Crystals of space group P4/nmm: density, volume per atom, band gap and maximum zone-centre phonon frequency without LO shift

Below you will find 16 crystals of space group P4/nmm, together with their density, volume per atom, band gap and maximum zone-centre phonon frequency without LO shift. These numbers were calculated using GPAW and PBE.

| crystal | density (g/cm³) | volume per atom (Å³) | band gap (eV) | max. phonon at Γ, no LO shift (cm⁻¹) |
|---|---|---|---|---|
| CsNaTe | 3.42 | 45.86 | 1.238 | 178 |
| KMgBi | 4.39 | 34.38 | 0.460 | 242 |
| KLiTe | 3.17 | 30.35 | 2.443 | 325 |
| RbCuTe | 5.06 | 30.27 | 0.578 | 114 |
| NaAuTe | 7.43 | 25.89 | 0.000 | 144 |
| BaClF | 4.39 | 24.18 | 5.453 | 268 |
| NaCuTe | 5.13 | 23.12 | 0.616 | 156 |
| TiBrCl | 4.00 | 22.56 | 0.874 | 221 |
| NaAuSe | 7.45 | 22.20 | 0.000 | 157 |
| PbClF | 6.88 | 21.06 | 3.414 | 274 |
| NaAlSi | 2.06 | 21.01 | 0.000 | 394 |
| BeInP | 4.74 | 18.10 | 0.000 | 545 |
| NbSiAs | 6.64 | 16.33 | 0.000 | 409 |
| PdIrGe | 12.82 | 16.03 | 0.000 | 271 |
| MoSiAs | 7.07 | 15.58 | 0.000 | 436 |
| ZrSiO | 5.60 | 13.36 | 0.000 | 493 |

Of the crystals in the table, BeInP has the highest maximum zone-centre phonon frequency without LO shift, at 545 cm⁻¹, and RbCuTe has the lowest, at 114 cm⁻¹. There is a tendency here: the higher the maximum zone-centre phonon frequency without LO shift, the smaller the volume per atom. It does not hold for every pair.

Compared with NaAuSe, KLiTe has the higher maximum zone-centre phonon frequency without LO shift (325 cm⁻¹ against 157 cm⁻¹), yet its volume per atom of 30.35 Å³ is larger than the 22.20 Å³ of NaAuSe. The same thing happens with KMgBi and NaCuTe. Although KMgBi has a higher maximum zone-centre phonon frequency without LO shift than NaCuTe (242 cm⁻¹ versus 156 cm⁻¹), its volume per atom is larger (34.38 Å³ versus 23.12 Å³). The 4 crystals that contain silicon have a mean maximum zone-centre phonon frequency without LO shift of 433 cm⁻¹, while the rest have a mean of 241 cm⁻¹.